**Calculated values of cohesive energies across crystals that contain sulfur**

For 13 crystals that contain sulfur, we calculated the cohesive energies with AFQMC, using the unnamed plane-wave code, and the results are collected in the table below. All structures had previously been relaxed with HSE06, a different method from the one used for the properties. The column for mean atomic mass is derived from each formula and does not depend on the calculations.

| crystal | structure | mean atomic mass (u) | cohesive energy (eV/atom) |
|---|---|---|---|
| CdS | zinc blende | 72 | 2.854 |
| GaCdAsS | R3m | 72 | 3.130 |
| ZnS | wurtzite | 49 | 3.225 |
| MgCdS2 | P-4m2 | 50 | 3.403 |
| AlCdAsS | R3m | 62 | 3.407 |
| AgGaS2 | P3m1 | 60 | 3.483 |
| MgGeS3 | R-3 | 39 | 3.712 |
| MgS | zinc blende | 28 | 3.982 |
| MgS | wurtzite | 28 | 4.001 |
| AlAgS2 | P3m1 | 50 | 4.003 |
| AlCuS2 | R-3m | 39 | 4.237 |
| LiAgB2S4 | I-4 | 33 | 4.240 |
| AgCSN | R3m | 41 | 4.305 |

In general, the mean atomic mass is lower where the cohesive energy is higher, although the trend is not strict. The trend does not hold for AgCSN and MgS (zinc blende). Although the cohesive energy of AgCSN, 4.305 eV/atom, is higher than that of MgS (zinc blende), 3.982 eV/atom, its mean atomic mass is higher, at 41 u against 28 u. With an almost equal cohesive energy, 3.982 eV/atom for MgS (zinc blende) and 4.003 eV/atom for AlAgS2, the two crystals still differ clearly in their mean atomic mass: 28 u against 50 u. Of all the entries, AgCSN reaches the highest cohesive energy, 4.305 eV/atom, whereas CdS shows the lowest, 2.854 eV/atom. Averaged over the 4 crystals that contain cadmium, the cohesive energy is 3.199 eV/atom, compared with 3.910 eV/atom for the remaining ones.